Calculated band gaps for crystals of three elements

The numbers below are calculated, not measured: band gaps for 10 crystals of three elements, obtained with PBE+U in SIESTA 5.4.2. The crystal structures were relaxed beforehand with PBEsol, not with the method used for these values. Keep in mind that the mean atomic mass comes from the formula, not from the calculations.

```
crystal   structure  band gap (eV)  mean atomic mass (u)
Mg2SnO4       P-3m1          2.162                    33
ZrTiO4       P6_3mc          4.255                    34
ScTaO4       Cmc2_1          3.388                    48
ZrTiO4       P2_1/c          2.496                    34
Si2N2O       Cmc2_1          5.174                    20
VTlO3          Pbcm          3.011                    61
HfTi3Se8         Cm          0.000                    79
Li2TiO3        Immm          2.591                    18
Li2TiO3        C2/c          2.878                    18
NaCoO2         R-3m          2.215                    28
```

For these crystals, knowing the mean atomic mass doesn't tell you much about the band gap. In this set, Si2N2O has the largest band gap, 5.174 eV, and HfTi3Se8 the smallest, 0.000 eV.